## Table of minimum direct gap and volume per atom for crystals that contain sulfur

For each of 12 crystals that contain sulfur, the table gives minimum direct gap and volume per atom. The values come from calculations with r2SCAN+D3(BJ), carried out in VASP.

```
crystal      structure  minimum direct gap (eV)  volume per atom (Å³)
ZrSn3S8             Cm                    1.151                 23.06
ZrHf2SeS5         P3m1                    1.389                 22.82
PtSnSe2S2         P2/m                    1.403                 22.54
HfSn2S6           C2/m                    1.481                 22.89
ZrSeS           P6_3mc                    1.536                 24.40
W4Se7S             R3m                    1.586                 20.27
W4SeS7              Cm                    1.681                 18.29
AsSI              Pnma                    1.851                 27.44
In5BiS9             Cm                    2.050                 23.21
P4S5            P2_1/m                    2.575                 22.75
Mg2SeS           P-4m2                    3.528                 23.94
MgS        zinc blende                    4.237                 22.24
```

The data give no consistent trend of minimum direct gap with volume per atom. The largest minimum direct gap in the table belongs to MgS (4.237 eV), the smallest minimum direct gap to ZrSn3S8 (1.151 eV). Among the 3 crystals that contain tin, the minimum direct gap averages 1.345 eV. The other crystals average 2.270 eV.